The following basal-plane Drude plasma energy and phonon-limited resistivity at 300 K of 12 crystals that contain antimony were calculated with the unnamed plane-wave code at the PBEsol level.

```
crystal,basal-plane Drude plasma energy (eV),resistivity from phonons at 300 K (μΩ cm)
AlInSbN (R3m),3.45,42.1
Y3Sb2S (P-3m1),3.70,36.8
Zr2AlSb3 (P-4m2),4.35,28.4
TaSiSb (P4/nmm),2.59,27.8
Zr2GaSb3 (P-4m2),4.49,27.5
Sr2NiCuSb2 (P-6m2),3.88,25.1
MoSb (WC type),4.29,21.4
TiGeSb (P4/nmm),4.62,21.4
Al2SbP (R-3m),6.95,18.5
InAuPdSb (P3m1),6.33,14.9
PdSb (NiAs type),6.84,14.5
CuPdSnSb (P3m1),7.39,10.7
```

Where the phonon-limited resistivity at 300 K is higher, the basal-plane Drude plasma energy is mostly lower. Y3Sb2S and TaSiSb go against this tendency: Y3Sb2S has the higher phonon-limited resistivity at 300 K (36.8 μΩ cm against 27.8 μΩ cm), yet its basal-plane Drude plasma energy is higher (3.70 eV against 2.59 eV). The basal-plane Drude plasma energies span 2.59 eV (TaSiSb) to 7.39 eV (CuPdSnSb).

Not every crystal listed here has necessarily been made. Some are known only from calculations, which cannot show whether synthesis is possible.